## Crystals that contain cobalt: longitudinal speed of sound and Debye temperature

For 15 crystals that contain cobalt we compute the longitudinal speed of sound and Debye temperature with MEAM, using LAMMPS, and collect the results in the table below.

| crystal | longitudinal speed of sound (km/s) | elastic Debye temperature (K) |
|---|---|---|
| Co3Cu2 (Immm) | 5.19 | 382 |
| CoCu2 (P-3m1) | 5.35 | 382 |
| MnFe4Co3 (Pm) | 5.65 | 418 |
| CoCu (P4/mmm) | 5.66 | 443 |
| MnFeCo2 (P2/m) | 5.69 | 394 |
| Co2Cu (CdI2 type) | 5.70 | 419 |
| MnFe2Co (P4mm) | 5.72 | 417 |
| Fe2CoNi (P4mm) | 5.76 | 419 |
| MnCoNi6 (C2/m) | 5.85 | 457 |
| MnCo4Ni3 (P-4m2) | 5.85 | 451 |
| MnFeCo2Ni4 (Pmm2) | 5.87 | 457 |
| MnFe2Co (Imma) | 5.89 | 437 |
| MnFe2CoNi8 (Pmm2) | 5.92 | 470 |
| Fe7Co (Cmmm) | 6.01 | 466 |
| Al6CoNi2 (P-31m) | 6.15 | 417 |

The longitudinal speed of sound spans a range from 5.19 km/s for Co3Cu2 to 6.15 km/s for Al6CoNi2. A higher longitudinal speed of sound tends to go with a higher Debye temperature in this table. Al6CoNi2 and CoCu depart from the trend. With a longitudinal speed of sound of 6.15 km/s, Al6CoNi2 exceeds CoCu (5.66 km/s), yet the Debye temperature of Al6CoNi2, 417 K, is lower than that of CoCu, 443 K. If we separate the 4 crystals that contain copper from the rest, their mean longitudinal speed of sound is 5.47 km/s, against 5.85 km/s for the remainder.